Crystals of two elements: band gap and mean nearest-neighbour distance

For 6 crystals of two elements, the table gives the band gap and mean nearest-neighbour distance that rev-vdW-DF2 calculations in VASP yield.

| crystal | band gap (eV) | mean nearest-neighbour distance (Å) |
|---|---|---|
| AlCo (CsCl type) | 0.000 | 2.456 |
| AlSe (P6_3mc) | 1.130 | 2.467 |
| AlAs (zinc blende) | 1.459 | 2.473 |
| TeCl4 (I4_1/amd) | 2.889 | 2.478 |
| PbP (P-3m1) | 0.000 | 2.791 |
| Bi2Te (P4/nmm) | 0.000 | 3.220 |

We find no clear pattern between the mean nearest-neighbour distance and the band gap in these crystals. A similar mean nearest-neighbour distance, 2.473 Å for AlAs and 2.478 Å for TeCl4, does not bring a similar band gap. The values are 1.459 eV and 2.889 eV.